## Calculated densities of crystals of two elements

In this table you will find 9 crystals of two elements. I computed their densities with PET-OMat-S, running UPET. Unlike the other values, the mean atomic mass follows from the chemical formula and not from the calculations.

```
crystal    structure  mean atomic mass (u)  density (g/cm³)
TaSi            Amm2                 104.5           10.777
Ni2Pt         I4/mmm                 104.2           13.803
HfNi3       P6_3/mmc                  88.6           11.476
Al3Mo5        I4/mcm                  70.1            7.546
Mn2As         P4/nmm                  61.6            7.378
Fe4Co           R-3m                  56.5            9.053
Fe13Ni3       P4/mmm                  56.4            8.108
Si5C3          P-43m                  22.1            2.883
BN       zinc blende                  12.4            3.469
```

If I compare two crystals from the table, the one with the higher density more often than not has the higher mean atomic mass. I would point to Fe4Co and Al3Mo5 as a case that goes against this. Although Fe4Co has the higher density (9.053 g/cm³, compared with 7.546 g/cm³), its mean atomic mass (56.5 u) is lower than that of Al3Mo5 (70.1 u). I find Al3Mo5 less dense than Fe4Co even though its atoms are heavier. This follows entirely from the volume per atom, which is 15.42 Å³ for Al3Mo5 and 10.36 Å³ for Fe4Co. Splitting the table into the 3 crystals that contain nickel and the rest, I find mean values of density of 11.129 g/cm³ and 6.851 g/cm³. At one end of the range in density stands Ni2Pt with 13.803 g/cm³, at the other Si5C3 with 2.883 g/cm³.